**Computed mean nearest-neighbour distance and density of selected crystals that contain antimony**

We calculated the mean nearest-neighbour distance and density of 9 crystals that contain antimony with CHGNet 0.3.0+D3(BJ), using the chgnet package. The results are collected in the table.

```
crystal      structure  mean nearest-neighbour distance (Å)  density (g/cm³)
AlSb       zinc blende                               2.6542              4.3
AlSb          wurtzite                               2.6529              4.3
Ca2ScSbO6         I4/m                               2.0865              4.6
Sb2O5             Cmcm                               1.9799              5.5
InSb       zinc blende                               2.8398              5.6
BiSbS2I2        Pmc2_1                               2.8090              6.2
BiSb3Te6           R3m                               3.0389              7.0
BiSbTe3         P2_1/m                               3.0386              7.3
BiSbSe3             Cm                               2.8016              7.3
```

Two crystals of nearly equal mean nearest-neighbour distance, InSb at 2.8398 Å and BiSbSe3 at 2.8016 Å, have a clearly different density, namely 5.6 g/cm³ and 7.3 g/cm³. Crystals with a larger mean nearest-neighbour distance mostly have a higher density as well. Compare AlSb (zinc blende) with Sb2O5. The mean nearest-neighbour distance of AlSb (zinc blende) is larger (2.6542 Å against 1.9799 Å), while its density is lower (4.3 g/cm³ against 5.5 g/cm³), contrary to the tendency. If we separate the 4 crystals that contain bismuth from the rest, their mean density is 7.0 g/cm³, against 4.9 g/cm³ for the rest.